For 7 crystals of space group R32, we calculated the band gaps with HSEsol, using the unnamed code. The results are collected in the table that follows. Before these calculations, each structure was relaxed with another method, PBEsol. Unlike the other columns, the mean atomic mass requires no calculation of the crystal. The formula alone fixes it.

\begin{tabular}{lrr}
\hline
crystal & mean atomic mass (u) & band gap (eV) \\
\hline
ScGaO3 & 32.5 & 5.610 \\
YGaO3 & 41.3 & 4.848 \\
MgSnO3 & 38.2 & 3.896 \\
ZnSnO3 & 46.4 & 2.866 \\
CdSnO3 & 55.8 & 2.002 \\
In5Sn & 115.5 & 0.000 \\
CuSnO3 & 46.1 & 0.000 \\
\hline
\end{tabular}

On the whole, the mean atomic mass and the band gap move in opposite directions: where the mean atomic mass is higher, the band gap is usually smaller. One exception is CdSnO3. Its mean atomic mass of 55.8 u is higher than the 46.1 u of CuSnO3, but its band gap, at 2.002 eV, is larger than that of CuSnO3, at 0.000 eV. Compare ZnSnO3 and CuSnO3. Their mean atomic mass hardly differs, at 46.4 u and 46.1 u, while their band gap is clearly apart, at 2.866 eV and 0.000 eV.